Results for crystals of two elements: Fermi velocity and formation energy

The table below lists Fermi velocity and formation energy for 11 crystals of two elements, all calculated with PBEsol in Quantum ESPRESSO.

| crystal | mean Fermi velocity (×10⁵ m/s) | formation energy (eV/atom) |
|---|---|---|
| Ga2Pb (CdI2 type) | 13.1 | 0.0989 |
| CdAg (WC type) | 12.3 | −0.0553 |
| LiCd (R-3m) | 9.8 | −0.1636 |
| NiSb (rock salt) | 8.8 | −0.0088 |
| Cu2C (antifluorite) | 6.7 | 0.8827 |
| PtS (zinc blende) | 6.1 | −0.0122 |
| CsRb3 (Fm-3m) | 5.4 | −0.0094 |
| MnMo (Cmmm) | 4.2 | 0.1167 |
| CoCu3 (P4/mmm) | 3.8 | 0.1000 |
| MoAs (I4_1md) | 3.4 | −0.2376 |
| Co3Pd (P4/mmm) | 3.1 | 0.0627 |

We could not find any clear link between Fermi velocity and formation energy in these results. Cu2C comes out on top for formation energy with 0.8827 eV/atom, while MoAs sits at the bottom with −0.2376 eV/atom.